Here are 10 crystals that contain tungsten. For each one the table gives the formation energy, density of states near the Fermi level, density and volume per atom. These are calculated values, from PBE runs in Quantum ESPRESSO.

\begin{tabular}{lrrrr}
\hline
crystal & formation energy (eV/atom) & DOS within 0.2 eV of the Fermi level (states/eV per atom) & density (g/cm³) & volume per atom (Å³) \\
\hline
TiWN2 (P-3m1) & -0.92 & 0.222 & 10.840 & 9.95 \\
TiWCN (R3m) & -0.69 & 0.340 & 10.537 & 10.15 \\
WMoSi4 (C2/m) & -0.42 & 0.087 & 7.974 & 13.61 \\
HfWC2 (P-6m2) & -0.32 & 0.319 & 12.024 & 13.34 \\
TaW (Amm2) & -0.07 & 0.727 & 17.784 & 17.03 \\
NbW2 (Cmmm) & -0.05 & 0.454 & 15.276 & 16.69 \\
NbW6 (C2/m) & -0.04 & 0.380 & 17.372 & 16.33 \\
W5Mo (Cmmm) & 0.00 & 0.500 & 17.492 & 16.06 \\
Ni2WMo2 (C2/m) & 0.08 & 0.675 & 11.764 & 13.92 \\
Co2NiW3 (P-3m1) & 0.10 & 0.948 & 15.113 & 13.33 \\
\hline
\end{tabular}

The highest density of states near the Fermi level belongs to Co2NiW3, with 0.948 states/eV per atom. The lowest density of states near the Fermi level belongs to WMoSi4, with 0.087 states/eV per atom. Here formation energy and density of states near the Fermi level mostly rise together. A higher formation energy usually comes with a higher density of states near the Fermi level. NbW6 and TaW break the pattern. With -0.04 eV/atom against -0.07 eV/atom, NbW6 has the higher formation energy. Its density of states near the Fermi level of 0.380 states/eV per atom is lower than the 0.727 states/eV per atom of TaW.

With PBE, expect volumes slightly above measured values. The densities will be slightly low as a result.